In this table, 8 films that contain caesium appear with their surface energy and mean nearest-neighbour distance. None of the numbers were measured. All were calculated with PET-MAD-S 1.6+D3(BJ) in UPET.

| crystal | crystal structure | film | surface energy (J/m²) | mean nearest-neighbour distance (Å) |
|---|---|---|---|---|
| CsLiTeO4(100) | I-4 | 6.0 Å | 0.341 | 1.96 |
| Cs2SnBr6(111) | Fm-3m | 18.7 Å | 0.155 | 2.88 |
| CsRbTiF6(11-20) | P3m1 | 9.1 Å | 0.463 | 2.08 |
| Cs2SnI6(111) | Fm-3m | 20.0 Å | 0.140 | 3.13 |
| CsGeBr2Cl(010) | Cm | 4.0 Å | 0.190 | 2.66 |
| CsKF2(110) | P4/mmm | 11.4 Å | 0.155 | 2.72 |
| CsRbSnF6(11-20) | P3m1 | 9.3 Å | 0.447 | 2.17 |
| CsLaNF(11-20) | R3m | 7.7 Å | 0.763 | 2.47 |

On the whole, surface energy and mean nearest-neighbour distance move in opposite directions: where the surface energy is higher, the mean nearest-neighbour distance tends to be smaller. Against this tendency, CsLaNF(11-20) has a higher surface energy than CsLiTeO4(100) (0.763 J/m² against 0.341 J/m²) but a larger mean nearest-neighbour distance (2.47 Å against 1.96 Å). Of all entries, Cs2SnI6(111) has the largest mean nearest-neighbour distance (3.13 Å) and CsLiTeO4(100) the smallest (1.96 Å).